This file holds mean nearest-neighbour distances for 10 crystals that contain hafnium. The values come from PBE calculations run in Quantum ESPRESSO. Unlike the other values, the mean atomic mass does not come from the calculations. It is fixed by the formula.

```
crystal    structure  mean atomic mass (u)  mean nearest-neighbour distance (Å)
Zr2HfTiO8        P-1                 44.73                                2.028
Zr4HfN5         C2/m                 61.34                                2.271
Ba2HfTiO6       P4mm                 59.70                                2.156
Hf2Ti3N5        R-3m                 57.06                                2.176
HfWO4           Cmmm                 71.05                                2.045
HfGeO4        P2_1/c                 52.52                                1.945
Hf2Au         I4/mmm                184.65                                2.984
HfCo3P2       P6/mmm                 69.54                                2.349
HfV2IrO8        C2/m                 50.05                                1.941
ZrHfO4            Pc                 55.62                                2.085
```

Crystals with a higher mean atomic mass mostly have a larger mean nearest-neighbour distance as well. There are exceptions. The trend does not hold for HfWO4 and Hf2Ti3N5. Mean atomic mass: 71.05 u for HfWO4, 57.06 u for Hf2Ti3N5. Mean nearest-neighbour distance: 2.045 Å for HfWO4, 2.176 Å for Hf2Ti3N5. So HfWO4 has the higher mean atomic mass, but its mean nearest-neighbour distance is smaller. Hf2Au has the largest mean nearest-neighbour distance in the table, 2.984 Å. HfV2IrO8 has the smallest mean nearest-neighbour distance, 1.941 Å.